For 6 silicon-doped crystals, the table gives the maximum atomic spin moment and gap between filled and empty levels as calculated with mBJ in VASP. Before these calculations, the crystal structures had been relaxed with PBE.

| crystal | crystal structure | defect | max. spin moment of an atom (μB) | gap between filled and empty levels (eV) |
|---|---|---|---|---|
| Al3As2N | I-4m2 | Si-doped, cell of 30 atoms | 0.162 | 0.28 |
| GaN | wurtzite | Si-doped, cell of 36 atoms | 0.216 | 0.00 |
| AlN | wurtzite | Si-doped, cell of 36 atoms | 0.248 | 0.00 |
| Y2ScInN4 | Pmmm | Si-doped, cell of 32 atoms | 0.264 | 0.69 |
| KBe2BO3F2 | R32 | Si-doped, cell of 36 atoms | 0.315 | 6.81 |
| TaInO4 | Cmmm | Si-doped, +2% biaxial strain in the (100) plane, cell of 24 atoms | 0.424 | 1.01 |

On the whole, the maximum atomic spin moment is larger where the gap between filled and empty levels is larger. Compare Si-doped Al3As2N and Si-doped AlN: the gap between filled and empty levels of Si-doped Al3As2N is larger (0.28 eV against 0.00 eV), but its maximum atomic spin moment is smaller (0.162 μB against 0.248 μB).